## Results for crystals that contain aluminium: density and mean nearest-neighbour distance

Below are the density and mean nearest-neighbour distance of 13 crystals that contain aluminium. They were calculated with UPET 0.3.1, using PET-OMat-S. The column for mean atomic mass was derived from the chemical formula, not calculated.

```json
[
  {"crystal": "Al2CoCu", "structure": "Pmc2_1", "density (g/cm³)": 5.760, "mean nearest-neighbour distance (Å)": 2.466, "mean atomic mass (u)": 44.11},
  {"crystal": "Al2GaInSb3As", "structure": "Pm", "density (g/cm³)": 4.697, "mean nearest-neighbour distance (Å)": 2.618, "mean atomic mass (u)": 84.84},
  {"crystal": "Al4AsN3", "structure": "Amm2", "density (g/cm³)": 3.510, "mean nearest-neighbour distance (Å)": 1.986, "mean atomic mass (u)": 28.11},
  {"crystal": "TaAl10Co", "structure": "R-3", "density (g/cm³)": 4.553, "mean nearest-neighbour distance (Å)": 2.706, "mean atomic mass (u)": 42.48},
  {"crystal": "Ti2TaAl11Ni2", "structure": "P4mm", "density (g/cm³)": 4.770, "mean nearest-neighbour distance (Å)": 2.706, "mean atomic mass (u)": 43.18},
  {"crystal": "ScAl3Ga4S12", "structure": "R3", "density (g/cm³)": 3.514, "mean nearest-neighbour distance (Å)": 2.409, "mean atomic mass (u)": 39.48},
  {"crystal": "Al2InB3As6", "structure": "Cm", "density (g/cm³)": 4.612, "mean nearest-neighbour distance (Å)": 2.212, "mean atomic mass (u)": 54.23},
  {"crystal": "Al2SiO5", "structure": "Pnnm", "density (g/cm³)": 3.053, "mean nearest-neighbour distance (Å)": 1.717, "mean atomic mass (u)": 20.26},
  {"crystal": "Mn2Al4CoCu", "structure": "Pmmm", "density (g/cm³)": 5.531, "mean nearest-neighbour distance (Å)": 2.532, "mean atomic mass (u)": 42.54},
  {"crystal": "Zn2AlGa2InO8", "structure": "Pm", "density (g/cm³)": 5.633, "mean nearest-neighbour distance (Å)": 1.961, "mean atomic mass (u)": 38.57},
  {"crystal": "NaAlH2CO5", "structure": "Imma", "density (g/cm³)": 2.363, "mean nearest-neighbour distance (Å)": 1.344, "mean atomic mass (u)": 14.40},
  {"crystal": "AlIrMo2", "structure": "P4/mmm", "density (g/cm³)": 11.280, "mean nearest-neighbour distance (Å)": 2.762, "mean atomic mass (u)": 102.78},
  {"crystal": "YAl2GaN4", "structure": "Cm", "density (g/cm³)": 4.367, "mean nearest-neighbour distance (Å)": 1.953, "mean atomic mass (u)": 33.58}
]
```

The largest mean nearest-neighbour distance was found for AlIrMo2, at 2.762 Å. The smallest mean nearest-neighbour distance belonged to NaAlH2CO5, at 1.344 Å. As a tendency, the mean nearest-neighbour distance was larger for crystals with a higher mean atomic mass. Al2InB3As6 and TaAl10Co did not follow this tendency. Al2InB3As6 had the higher mean atomic mass of the two (54.23 u against 42.48 u), but its mean nearest-neighbour distance of 2.212 Å was smaller than the 2.706 Å of TaAl10Co.